Computed in-plane Young's modulus and mean nearest-neighbour distance across single layers that contain chlorine

The following table gathers 16 single layers that contain chlorine, together with their in-plane Young's modulus and mean nearest-neighbour distance as calculated at the PET-OMat-S level in UPET 0.3.1.

| crystal | in-plane Young's modulus (N/m) | mean nearest-neighbour distance (Å) |
|---|---|---|
| BiTeCl | 27.35 | 2.99 |
| PbCl2 | 15.90 | 2.94 |
| YTeCl | 31.89 | 2.90 |
| SnPbCl4 | 15.90 | 2.90 |
| ScTeCl | 37.80 | 2.75 |
| CdCl2 | 23.87 | 2.68 |
| InCl3 | 17.71 | 2.56 |
| CaZnCl4 | 25.37 | 2.55 |
| ZnCdCl4 | 26.34 | 2.53 |
| MgZnCl4 | 33.16 | 2.50 |
| ZnCl2 | 29.56 | 2.49 |
| TiCl2 | 38.62 | 2.49 |
| FeCl2 | 33.45 | 2.47 |
| CoCl2 | 32.54 | 2.44 |
| Hf2BrN2Cl | 129.05 | 2.36 |
| Ti2BrN2Cl | 109.91 | 2.25 |

If you plot the in-plane Young's modulus against the mean nearest-neighbour distance, most points follow a falling trend, so a larger mean nearest-neighbour distance usually means a lower in-plane Young's modulus. Contrary to this tendency, ScTeCl has a larger mean nearest-neighbour distance than ZnCl2 (2.75 Å against 2.49 Å), while its in-plane Young's modulus is higher (37.80 N/m against 29.56 N/m).